For this part of the work we calculated the formation energy, volume per atom and density of 17 crystals of two elements, using r2SCAN as implemented in the unnamed plane-wave code, and the results are collected in the table below.

\begin{tabular}{lrrr}
\hline
crystal & formation energy (eV/atom) & volume per atom (Å³) & density (g/cm³) \\
\hline
MgS (wurtzite) & -1.67 & 22.7 & 2.06 \\
Sc3O (P6\_322) & -1.58 & 17.9 & 3.50 \\
LaN (P6\_3/mmc) & -1.48 & 21.5 & 5.90 \\
AlP (zinc blende) & -0.75 & 20.6 & 2.34 \\
AlP (P4\_2/mnm) & -0.68 & 21.5 & 2.24 \\
TaRh (P4/mmm) & -0.50 & 15.6 & 15.09 \\
RhP2 (P2\_1/c) & -0.44 & 14.9 & 6.12 \\
ThBi (Imma) & -0.38 & 30.8 & 11.88 \\
IrS2 (rutile) & -0.30 & 17.6 & 8.07 \\
BaSn5 (P6/mmm) & -0.28 & 30.4 & 6.65 \\
ThPb (R-3m) & -0.28 & 30.4 & 12.01 \\
ThCd2 (P6/mmm) & -0.21 & 25.4 & 9.95 \\
Pd2Pt7 (P-31m) & -0.02 & 15.2 & 19.19 \\
CoGe2 (fluorite) & -0.02 & 14.6 & 7.72 \\
Ag3Sn (Pmmn) & 0.02 & 18.8 & 9.75 \\
Hf2Ta3 (C2/m) & 0.12 & 19.6 & 15.26 \\
Cd2Ge3 (C2/m) & 0.31 & 20.9 & 7.05 \\
\hline
\end{tabular}

The density ranges from 2.06 g/cm³ for MgS up to 19.19 g/cm³ for Pd2Pt7. As the formation energy becomes higher, the density generally becomes higher as well, though a few crystals may depart from this pattern. This tendency does not hold everywhere. Cd2Ge3 has a higher formation energy than TaRh (0.31 eV/atom against -0.50 eV/atom), yet its density of 7.05 g/cm³ is lower than the 15.09 g/cm³ of TaRh.